Computed bulk modulus and density for a set of crystals of space group C2

The following table collects bulk modulus and density for 16 crystals of space group C2. These are calculated values, obtained with PBEsol using the unnamed code.

```json
[
  {"crystal": "Si5C7", "bulk modulus (GPa)": 221.99, "density (g/cm³)": 3.2},
  {"crystal": "Al2GaInB2Sb6", "bulk modulus (GPa)": 61.05, "density (g/cm³)": 5.3},
  {"crystal": "Ga2CuAgTe2Se2", "bulk modulus (GPa)": 57.74, "density (g/cm³)": 5.9},
  {"crystal": "Li2In4Bi2Se3S", "bulk modulus (GPa)": 32.95, "density (g/cm³)": 5.6},
  {"crystal": "Cd2AsP3", "bulk modulus (GPa)": 51.01, "density (g/cm³)": 4.9},
  {"crystal": "Mg2Ge2AsP3", "bulk modulus (GPa)": 65.25, "density (g/cm³)": 3.3},
  {"crystal": "Sc2BiSbS4", "bulk modulus (GPa)": 65.90, "density (g/cm³)": 4.9},
  {"crystal": "InCuSeS", "bulk modulus (GPa)": 65.27, "density (g/cm³)": 5.4},
  {"crystal": "Al2Au2SeS3", "bulk modulus (GPa)": 51.44, "density (g/cm³)": 6.2},
  {"crystal": "Mg2GeSnAs2P2", "bulk modulus (GPa)": 58.56, "density (g/cm³)": 3.8},
  {"crystal": "Al2Ag2TeSe3", "bulk modulus (GPa)": 57.86, "density (g/cm³)": 5.2},
  {"crystal": "Mg3Zn2HgO6", "bulk modulus (GPa)": 121.62, "density (g/cm³)": 5.5},
  {"crystal": "La2TaNbS8", "bulk modulus (GPa)": 73.63, "density (g/cm³)": 4.9},
  {"crystal": "Ti2SnO6", "bulk modulus (GPa)": 6.31, "density (g/cm³)": 3.1},
  {"crystal": "Li2In2SeS3", "bulk modulus (GPa)": 37.81, "density (g/cm³)": 3.7},
  {"crystal": "Mg2Si2AsP3", "bulk modulus (GPa)": 71.77, "density (g/cm³)": 2.7}
]
```

Among the crystals in the table, Al2Au2SeS3 has the highest density (6.2 g/cm³), and Mg2Si2AsP3 has the lowest density (2.7 g/cm³). If we compare the bulk modulus with the density, no clear pattern appears in this set of crystals. On average, the density is 3.7 g/cm³ for the 4 crystals that contain phosphorus and 4.9 g/cm³ for the rest.